### Computed lattice parameter a, density and band gap for crystals of space group R3m that contain selenium

Using SIESTA at the revPBE+D3(BJ) level, I obtained the lattice parameter a, density and band gap of 8 crystals of space group R3m that contain selenium, as listed below.

```
crystal     a (Å)  density (g/cm³)  band gap (eV)
BeHg4Te4Se  4.431            7.451          0.000
MgHg4Te4Se  4.569            7.043          0.000
ZnHg4Te4Se  4.522            7.419          0.000
CdHg4Te4Se  4.577            7.413          0.000
Ga2TeSe     3.968            5.226          0.305
BaMgTeSe    4.387            5.103          1.946
CaMgTeSe    4.142            4.472          2.061
SrMgTeSe    4.264            4.814          2.201
```

The lattice parameter a and the band gap tend to move in opposite directions: where the lattice parameter a is larger, the band gap is mostly smaller. I note an exception in SrMgTeSe and Ga2TeSe: SrMgTeSe has the larger lattice parameter a (4.264 Å, against 3.968 Å for Ga2TeSe), while its band gap of 2.201 eV is larger than the 0.305 eV of Ga2TeSe. The lattice parameter a ranges from 3.968 Å for Ga2TeSe up to 4.577 Å for CdHg4Te4Se. In the series CaMgTeSe 4.142 Å, SrMgTeSe 4.264 Å, BaMgTeSe 4.387 Å, one element moves down its group and the lattice parameter a increases every time. Averaged over the 4 crystals that contain mercury, the lattice parameter a is 4.525 Å. The remaining crystals average 4.190 Å.